Values of minimum direct gap and formation energy calculated for crystals that contain oxygen

For 10 crystals that contain oxygen, the minimum direct gap and formation energy were calculated with r2SCAN+rVV10. The calculations were performed with the unnamed code, and the results are collected in the table.

\begin{tabular}{lrrr}
\hline
crystal & structure & minimum direct gap (eV) & formation energy (eV/atom) \\
\hline
Cu2O & Fd-3m & 1.25 & -0.207 \\
Cu2O & Cmcm & 1.27 & -0.391 \\
Cu2O & Pn-3m & 0.81 & -0.487 \\
CO2 & R-3c & 7.39 & -1.401 \\
ZrAl2PbO6 & R32 & 3.04 & -2.861 \\
La2ZrPbO6 & R32 & 2.02 & -2.902 \\
BaZrAl2O6 & R32 & 3.53 & -3.231 \\
ScPO4 & I4\_1/amd & 5.49 & -3.231 \\
LuPO4 & I4\_1/amd & 6.87 & -3.324 \\
YPO4 & I4\_1/amd & 6.82 & -3.362 \\
\hline
\end{tabular}

The minimum direct gaps and formation energies in the table are broadly anticorrelated: crystals with a larger minimum direct gap mostly show a lower formation energy. An exception to this trend is CO2: its minimum direct gap is larger than that of BaZrAl2O6 (7.39 eV vs 3.53 eV), yet its formation energy is higher (-1.401 eV/atom vs -3.231 eV/atom).

Of the crystals listed, Cu2O (Fd-3m) has the highest formation energy (-0.207 eV/atom) and YPO4 the lowest formation energy (-3.362 eV/atom). When the crystals are divided according to whether they contain copper, the mean formation energy is -0.362 eV/atom for the 3 that do and -2.902 eV/atom for those that do not.